For 7 crystals of space group I4/mmm, minimum direct gaps were calculated with HSE06, using the unnamed plane-wave code. The results are collected below. Structure relaxation had been done beforehand with PBE. Mean atomic masses are taken from the formulas, not from the calculations.

```
crystal      mean atomic mass (u)  minimum direct gap (eV)
Ca4P2O                         34                    2.329
Ca4As2O                        47                    2.239
Ca4Sb2O                        60                    1.915
Rb3Na2Br5                      70                    4.958
CsRb4Ca2As3                    78                    0.372
Ca4Bi2O                        85                    1.812
SnPb4S5                       111                    0.495
```

Rb3Na2Br5 has the largest minimum direct gap in the table (4.958 eV), and CsRb4Ca2As3 has the smallest minimum direct gap (0.372 eV). A larger minimum direct gap tends to come with a lower mean atomic mass. Rb3Na2Br5 and Ca4As2O go against this. Rb3Na2Br5 has the larger minimum direct gap (4.958 eV against 2.239 eV), yet its mean atomic mass, 70 u, is higher than that of Ca4As2O, 47 u. Down the group, the minimum direct gap decreases steadily: Ca4P2O 2.329 eV, Ca4As2O 2.239 eV, Ca4Sb2O 1.915 eV, Ca4Bi2O 1.812 eV.